Volume per atom and band gap of crystals that contain strontium, calculated values

We report the volume per atom and band gap of 9 crystals that contain strontium. Each value was calculated with LDA, as implemented in VASP.

```
crystal             volume per atom (Å³)  band gap (eV)
Sr2ZrPdO6 (Fm-3m)                   12.5           1.48
BaSr2Al3Si3H3 (R3)                  18.6           0.45
SrAu2Se4 (I4_1/a)                   24.4           0.33
SrMg2InGe (I4mm)                    24.1           0.00
SrMg4Hf (P-6m2)                     24.5           0.00
Sr2ZrNbS2O4 (I4/m)                  15.9           0.00
Sr2HfFeO6 (Fm-3m)                   11.6           0.00
SrNb2SnO6 (P4/mmm)                  12.7           0.00
SrNbBiS6 (P312)                     23.4           0.00
```

SrMg4Hf has the largest volume per atom in the table, and Sr2HfFeO6 has the smallest volume per atom. The band gap and the volume per atom show no clear relation in this set. Averaged over the 4 crystals that contain oxygen, the volume per atom is 13.2 Å³, against 23.0 Å³ for the other crystals.